Calculated ionisation energy and net spin moment per atom of films with (001) faces

Each row is one of 7 films with (001) faces, and the columns give its ionisation energy and net spin moment per atom as calculated with PBEsol using GPAW 26.7.0.

| crystal | crystal structure | film | ionisation energy (eV) | net moment per atom (μB) |
|---|---|---|---|---|
| MnO2(001) | Pnma | 9.2 Å | 6.5 | 1.00 |
| KFeCl3(001) | Pnma | 14.2 Å | 4.1 | 0.80 |
| Sr3Mn2O5(001) | – | 13 Å, Mn at the surface | 5.0 | 1.00 |
| MnWO4(001) | P2/c | 5.0 Å | 5.7 | 0.83 |
| Rb2CuBr2Cl2(001) | Cmce | 7.1 Å | 5.9 | 0.14 |
| RbFeS2(001) | C2/c | 4.8 Å | 4.5 | 0.73 |
| FeF2(001) | rutile | 5.6 Å | 4.4 | 1.33 |

There is no clear tendency between net spin moment per atom and ionisation energy among these crystals.